## Results for crystals of space group Pmm2: densities of states near the Fermi level

For 14 crystals of space group Pmm2, the densities of states near the Fermi level were calculated with PBE, using CP2K 2026.2, and are collected in the table below. The crystal structures were relaxed beforehand with rev-vdW-DF2. Of the listed quantities, the mean atomic mass is the one that does not depend on the calculations, since the formula determines it.

\begin{tabular}{lrr}
\hline
crystal & DOS within 0.2 eV of the Fermi level (states/eV per atom) & mean atomic mass (u) \\
\hline
Cr2TeI2O & 0.54 & 83.6 \\
TiPbTeO2 & 0.11 & 82.9 \\
FeRuBi2O6 & 0.71 & 67.1 \\
TiNbPb2O6 & 0.25 & 65.1 \\
Ba2NbSbO6 & 0.13 & 58.5 \\
TaSiC2 & 0.36 & 58.3 \\
HfSiC2 & 0.37 & 57.6 \\
Cr2TeCl2O & 0.55 & 53.1 \\
Sr2NbSbO6 & 0.16 & 48.6 \\
SiSnC2 & 0.34 & 42.7 \\
In2B2PN3 & 0.41 & 40.5 \\
Ga2B2PN3 & 0.20 & 29.3 \\
Al2B2AsN3 & 0.22 & 24.1 \\
Al2B2PN3 & 0.16 & 18.6 \\
\hline
\end{tabular}

The mean atomic mass does not rise or fall with the density of states near the Fermi level in any consistent manner here. The highest density of states near the Fermi level belongs to FeRuBi2O6, at 0.71 states/eV per atom. The lowest density of states near the Fermi level belongs to TiPbTeO2, at 0.11 states/eV per atom. Cr2TeI2O and Cr2TeCl2O have nearly the same density of states near the Fermi level (0.54 states/eV per atom and 0.55 states/eV per atom), but clearly different values of mean atomic mass: 83.6 u and 53.1 u.